Results for point defects in crystals that contain hafnium: gap between filled and empty levels and maximum atomic spin moment

Calculations were carried out with the unnamed plane-wave code at the LDA level for 6 point defects in crystals that contain hafnium. The gap between filled and empty levels and maximum atomic spin moment obtained are listed below.

| crystal | crystal structure | defect | gap between filled and empty levels (eV) | max. spin moment of an atom (μB) |
|---|---|---|---|---|
| HfMnO3 | R3c | Mn vacancy, cell of 39 atoms | 0.00 | 3.78 |
| ZrHfO4 | P-4m2 | 3.12% N | 0.20 | 0.48 |
| Hf2SiSnO8 | I-4m2 | Hf vacancy (4-fold site), cell of 23 atoms | 0.00 | 0.46 |
| Hf3Ti3N4O6 | Amm2 | P-doped, cell of 48 atoms | 0.10 | 0.23 |
| Sr2HfSnO6 | C2/m | Sr vacancy, cell of 29 atoms | 0.00 | 0.16 |
| Zr2HfTiO8 | I-4 | Bi-doped, cell of 48 atoms | 0.14 | 0.12 |

For the crystals listed, the maximum atomic spin moment does not follow the gap between filled and empty levels in any evident way.